**Crystals of space group C2/m that contain sulfur and their formation energy and volume per atom**

Calculations with UPET 0.3.1 at the PET-MAD-S 1.6 level have now been completed for 9 crystals of space group C2/m that contain sulfur, and the table gives their formation energy and volume per atom.

```
crystal      formation energy (eV/atom)  volume per atom (Å³)
Ge6Te3Se2S                       -0.056                 24.10
Ge8Se5S3                         -0.145                 21.46
Ga6SbPS4                         -0.353                 18.70
Sn8Se5S3                         -0.416                 26.39
Cd3TeS2                          -0.600                 22.91
Pb8Se5S3                         -0.689                 28.49
Cd3SeS2                          -0.715                 21.10
HfW2SnS8                         -0.873                 21.56
Zn3Bi2S2Cl8                      -1.066                 24.23
```

As far as this table goes, knowing the formation energy says little about the volume per atom. Of the crystals listed, 5 contain selenium. Their mean formation energy is -0.404 eV/atom, while the remaining ones average -0.723 eV/atom.